Calculated elastic constant C13, formation energy, Poisson's ratio and longitudinal speed of sound of crystals of space group P6_3/mmc

We calculated the elastic constant C13, formation energy, Poisson's ratio and longitudinal speed of sound of 17 crystals of space group P6_3/mmc with PET-OMAD-S in UPET 0.3.1. The results are collected in the table.

| crystal | C13 (GPa) | formation energy (eV/atom) | Poisson's ratio | longitudinal speed of sound (km/s) |
|---|---|---|---|---|
| BaLiBi | 17 | -0.87 | 0.196 | 2.996 |
| Ag3As | 59 | 0.14 | 0.434 | 3.425 |
| GaSn2N | 43 | 0.26 | 0.347 | 3.508 |
| LiMgSn | 11 | -0.29 | 0.302 | 3.878 |
| KZnAs | 12 | -0.45 | 0.237 | 4.169 |
| KCuP | 12 | -0.23 | 0.325 | 4.550 |
| Li9Ge4 | 2 | -0.36 | 0.213 | 4.771 |
| SrGa2P2 | 27 | -0.67 | 0.197 | 5.215 |
| SrAl2As2 | 30 | -0.66 | 0.216 | 5.242 |
| Hf4AlN3 | 126 | -1.56 | 0.246 | 5.282 |
| AlW2N | 168 | -0.11 | 0.330 | 5.283 |
| Ta3SiC2 | 214 | -0.63 | 0.300 | 5.411 |
| MgGa2P2 | 37 | -0.39 | 0.256 | 5.611 |
| Nb2AsC | 166 | -0.73 | 0.260 | 6.703 |
| AlMo3C2 | 168 | -0.13 | 0.291 | 6.711 |
| V4InC3 | 130 | -0.52 | 0.247 | 7.297 |
| TiAl3C3 | 81 | -0.29 | 0.212 | 9.730 |

As a tendency, the formation energy is higher for the crystals with a higher Poisson's ratio. The tendency fails for Nb2AsC and TiAl3C3. Although Nb2AsC has the higher Poisson's ratio, 0.260 against 0.212, its formation energy of -0.73 eV/atom is lower than the -0.29 eV/atom of TiAl3C3. Li9Ge4 and Ta3SiC2 form another exception. Although Ta3SiC2 has the higher Poisson's ratio of the two, at 0.300 compared with 0.213, its formation energy of -0.63 eV/atom is lower than the -0.36 eV/atom of Li9Ge4. A similar Poisson's ratio does not imply a similar formation energy: Hf4AlN3 and V4InC3 have 0.246 and 0.247 in the first, but -1.56 eV/atom and -0.52 eV/atom in the second.